**Calculated lattice parameter a and formation energy of crystals of the Cu3Au type that contain zinc**

For 13 crystals of the Cu3Au type that contain zinc, the lattice parameter a and formation energy were calculated with PBEsol using Quantum ESPRESSO 7.5, and the values are given below. The mean atomic mass is included for reference and follows from the formula rather than from the calculations.

```json
[
  {"crystal": "VZn3", "a (Å)": 3.7559, "mean atomic mass (u)": 61.8, "formation energy (eV/atom)": -0.0638},
  {"crystal": "TiZn3", "a (Å)": 3.8486, "mean atomic mass (u)": 61.0, "formation energy (eV/atom)": -0.2089},
  {"crystal": "ZnPt3", "a (Å)": 3.8693, "mean atomic mass (u)": 162.7, "formation energy (eV/atom)": -0.3189},
  {"crystal": "NbZn3", "a (Å)": 3.8708, "mean atomic mass (u)": 72.3, "formation energy (eV/atom)": -0.1761},
  {"crystal": "Ti3Zn", "a (Å)": 3.9586, "mean atomic mass (u)": 52.2, "formation energy (eV/atom)": -0.1311},
  {"crystal": "HfZn3", "a (Å)": 3.9694, "mean atomic mass (u)": 93.7, "formation energy (eV/atom)": -0.2015},
  {"crystal": "ZrZn3", "a (Å)": 3.9968, "mean atomic mass (u)": 71.8, "formation energy (eV/atom)": -0.2657},
  {"crystal": "ZnAg3", "a (Å)": 3.9983, "mean atomic mass (u)": 97.2, "formation energy (eV/atom)": -0.0361},
  {"crystal": "ZnAu3", "a (Å)": 4.0179, "mean atomic mass (u)": 164.1, "formation energy (eV/atom)": -0.1313},
  {"crystal": "NaZn3", "a (Å)": 4.0544, "mean atomic mass (u)": 54.8, "formation energy (eV/atom)": 0.1724},
  {"crystal": "ZnCd3", "a (Å)": 4.2484, "mean atomic mass (u)": 100.7, "formation energy (eV/atom)": 0.0742},
  {"crystal": "ZnHg3", "a (Å)": 4.3633, "mean atomic mass (u)": 166.8, "formation energy (eV/atom)": 0.0937},
  {"crystal": "La3Zn", "a (Å)": 4.8570, "mean atomic mass (u)": 120.5, "formation energy (eV/atom)": -0.0614}
]
```

Crystals with a larger lattice parameter a tend to have a higher formation energy as well. An exception is found in ZrZn3 and VZn3: the lattice parameter a of ZrZn3 is larger (3.9968 Å against 3.7559 Å), yet its formation energy is lower (-0.2657 eV/atom against -0.0638 eV/atom).

A deviation of the same kind is observed for La3Zn relative to NaZn3. The lattice parameter a of La3Zn is larger, at 4.8570 Å against 4.0544 Å, but a lower formation energy is obtained for it (-0.0614 eV/atom against 0.1724 eV/atom). The lattice parameter a is nearly the same for ZrZn3 (3.9968 Å) and ZnAg3 (3.9983 Å), but the formation energy differs clearly: -0.2657 eV/atom against -0.0361 eV/atom.